The table below lists bulk modulus and Poisson's ratio for 8 crystals of space group C2/m, all calculated with PET-OMat-S in UPET.

| crystal | bulk modulus (GPa) | Poisson's ratio |
|---|---|---|
| CrFeB8 | 267.73 | 0.184 |
| Nb2NiSnO8 | 71.94 | 0.247 |
| K2BiSbTe4 | 24.75 | 0.253 |
| Sr2CaMgCu4Sb4 | 46.50 | 0.278 |
| Li2VMn3O8 | 111.22 | 0.290 |
| SrZrAl8 | 64.41 | 0.308 |
| Ni2Mo3 | 230.69 | 0.330 |
| Hg4Te2SeS | 45.86 | 0.354 |

The Poisson's ratio runs from 0.184 for CrFeB8 up to 0.354 for Hg4Te2SeS. We see no clear connection between Poisson's ratio and bulk modulus for these crystals.